Below you will find 7 crystals of three elements, each with its lattice thermal conductivity at 300 K and transverse speed of sound. These numbers were calculated, not measured: the method is PBEsol, and the program is Quantum ESPRESSO 7.5.

```
crystal	lattice thermal conductivity at 300 K (W/(m K))	transverse speed of sound (km/s)
LiZnSb (half-Heusler)	5.17	2.4
RbLaO2 (R-3m)	4.49	2.6
NaZnP (P4/nmm)	3.42	2.8
YAlN2 (P3m1)	22.94	3.2
LiBeAs (P4/nmm)	10.28	3.2
ScAlN2 (R3m)	73.87	4.1
B4AsN3 (P-43m)	51.97	7.4
```

The transverse speed of sound runs from 2.4 km/s for LiZnSb up to 7.4 km/s for B4AsN3. As a general tendency, the lattice thermal conductivity at 300 K is higher where the transverse speed of sound is higher. NaZnP and LiZnSb go against this. With 2.8 km/s, NaZnP has the higher transverse speed of sound (for LiZnSb it is 2.4 km/s), but the lattice thermal conductivity at 300 K of NaZnP, 3.42 W/(m K), is lower than that of LiZnSb, 5.17 W/(m K).